**Elastic constant C11 and effective electron mass for crystals that contain cadmium**

The table below lists the elastic constant C11 and effective electron mass of 19 crystals that contain cadmium, calculated with PBE in VASP 6.6.1.

| crystal | C11 (GPa) | electron mass (mₑ) |
|---|---|---|
| ZrCdO3 (R32) | 208.81 | 0.37 |
| Mg3Zn2CdO6 (P3m1) | 167.50 | 0.29 |
| La2CdS4 (spinel) | 73.91 | 0.25 |
| Mg2ZnCdO4 (R3m) | 247.21 | 0.24 |
| MgGa4CdO8 (F-43m) | 204.24 | 0.23 |
| Cd4SiSnO8 (F-43m) | 172.35 | 0.18 |
| MgZn2CdO4 (P3m1) | 157.43 | 0.15 |
| Cr2CdSe4 (spinel) | 88.92 | 0.14 |
| Zn3Cd2SeS4 (R3m) | 90.37 | 0.13 |
| Zn4CdSeS4 (R3m) | 97.62 | 0.13 |
| MgCd4TeS4 (I-4m2) | 79.14 | 0.12 |
| ZnCd3SeS3 (P3m1) | 79.60 | 0.11 |
| ZnCdSeS (R3m) | 88.08 | 0.10 |
| Cd4HgS5 (I-4m2) | 81.88 | 0.09 |
| MgCd3Te2Se2 (P3m1) | 58.36 | 0.08 |
| Cd5Te2S3 (I-4m2) | 72.16 | 0.07 |
| ZnCd3Se4 (P-43m) | 62.07 | 0.06 |
| Zn2Cd2Te3Se (R3m) | 67.75 | 0.06 |
| Cd3HgSeS3 (P3m1) | 73.25 | 0.05 |

Of the crystals listed, Mg2ZnCdO4 has the highest elastic constant C11, at 247.21 GPa, while MgCd3Te2Se2 has the lowest, at 58.36 GPa. There is a general tendency for the elastic constant C11 to be higher in crystals whose effective electron mass is larger, with some departures. One departure from the trend: La2CdS4 has a larger effective electron mass than Zn4CdSeS4 (0.25 mₑ versus 0.13 mₑ), while its elastic constant C11 is lower (73.91 GPa versus 97.62 GPa). The same departure from the tendency appears for MgCd3Te2Se2 and Cd3HgSeS3. Although MgCd3Te2Se2 has the larger effective electron mass of the two (0.08 mₑ versus 0.05 mₑ), its elastic constant C11 is lower: 58.36 GPa against 73.25 GPa. The 6 crystals that contain oxygen have a mean elastic constant C11 of 192.92 GPa, against 77.93 GPa for the others.